**Calculated change in volume per atom and distance to the site's neighbours of point defects in crystals that contain oxygen**

The following 10 point defects in crystals that contain oxygen were calculated with PBE in the unnamed plane-wave code, and the table gives their change in volume per atom and distance to the site's neighbours.

<table>
<tr><th>crystal</th><th>crystal structure</th><th>defect</th><th>change in volume (%)</th><th>mean distance to neighbours (Å)</th></tr>
<tr><td>TaNbO5</td><td>Immm</td><td>Ti-doped, cell of 28 atoms</td><td>-0.663</td><td>1.948</td></tr>
<tr><td>AlInO3</td><td>P6_3/mmc</td><td>Ge-doped, cell of 30 atoms</td><td>2.280</td><td>1.957</td></tr>
<tr><td>TiSiO4</td><td>P2</td><td>Sb-doped, cell of 36 atoms</td><td>-0.678</td><td>1.977</td></tr>
<tr><td>Y2Ge2O7</td><td>Fd-3m</td><td>Ga-doped, cell of 44 atoms</td><td>0.750</td><td>2.007</td></tr>
<tr><td>MgZn2O3</td><td>Cmc2_1</td><td>16.7% N</td><td>0.279</td><td>2.011</td></tr>
<tr><td>GeFe2O4</td><td>spinel</td><td>Ag-doped, cell of 28 atoms</td><td>3.858</td><td>2.190</td></tr>
<tr><td>MgZnO2</td><td>P-4m2</td><td>Sn-doped, cell of 32 atoms</td><td>3.348</td><td>2.236</td></tr>
<tr><td>Zr3HfO8</td><td>Pmm2</td><td>6.25% F</td><td>0.731</td><td>2.238</td></tr>
<tr><td>ZrRuO4</td><td>Cmmm</td><td>Bi-doped, cell of 24 atoms</td><td>5.045</td><td>2.241</td></tr>
<tr><td>SrTiO3</td><td>cubic perovskite</td><td>12.5% Lu</td><td>-0.732</td><td>2.692</td></tr>
</table>

The largest distance to the site's neighbours in the table belongs to SrTiO3 with 12.5% Lu (2.692 Å), the smallest to Ti-doped TaNbO5 (1.948 Å). Sorting the crystals by change in volume per atom gives no systematic ordering of the distance to the site's neighbours.